### Crystals that contain magnesium compared by band gap and mean nearest-neighbour distance

We calculated the band gap and mean nearest-neighbour distance of 8 crystals that contain magnesium with WC in SIESTA, and the results are listed below.

```
crystal     structure  band gap (eV)  mean nearest-neighbour distance (Å)
MgH2             Pa-3          2.570                                 1.96
MgZrN2           R-3m          1.019                                 2.24
MgSi2       CdI2 type          0.000                                 2.54
MgCdSe2          P3m1          1.284                                 2.61
MgGeSb2          P3m1          0.000                                 2.69
Mg2HgTe2Se      I-4m2          0.991                                 2.70
LiMg2Pd       Heusler          0.000                                 2.79
Mg2CdAg       Heusler          0.000                                 2.91
```

As a rule of thumb, the band gap tends to be smaller where the mean nearest-neighbour distance is larger. There are exceptions. Not all crystals follow this pattern. The mean nearest-neighbour distance is larger for Mg2HgTe2Se (2.70 Å) than for MgSi2 (2.54 Å), whereas the band gap of Mg2HgTe2Se (0.991 eV) is larger than that of MgSi2 (0.000 eV).